Quasiparticle mass enhancement, maximum instantaneous d-shell moment and maximum lasting d-shell moment, computed for crystals of two elements

We calculated quasiparticle mass enhancement, maximum instantaneous d-shell moment and maximum lasting d-shell moment for 8 crystals of two elements with PBEsol+DMFT, using w2dynamics 1.1.5 on the bands of Quantum ESPRESSO 7.5, and put the results in the table below. Before any of this, the crystal structures were relaxed using r2SCAN+D3(BJ). DMFT describes the paramagnet at 600 K.

```
crystal,mass enhancement,max. instantaneous moment of a d shell (μB),max. lasting moment of a d shell (μB)
NbTe2 (Pa-3),2.37,2.099,1.277
VSe2 (CdI2 type),1.62,1.929,0.627
V2Se (P4/nmm),1.29,1.903,0.258
NbS2 (P6_3/mmc),1.17,1.690,0.243
TiTe3 (P2_1/m),1.07,1.584,0.038
RuSe4 (C2/m),1.06,1.365,0.012
NiS2 (CdI2 type),1.10,1.035,0.056
PdTe2 (CdI2 type),1.02,0.807,0.033
```

There's a general trend here: the larger the maximum lasting d-shell moment, the larger the quasiparticle mass enhancement, more or less. PdTe2 and RuSe4 don't follow the trend. The maximum lasting d-shell moment of PdTe2 is 0.033 μB, that of RuSe4 0.012 μB, yet PdTe2 has the smaller quasiparticle mass enhancement: 1.02 against 1.06. The largest maximum lasting d-shell moment in the table belongs to NbTe2, at 1.277 μB, and the smallest to RuSe4, at 0.012 μB.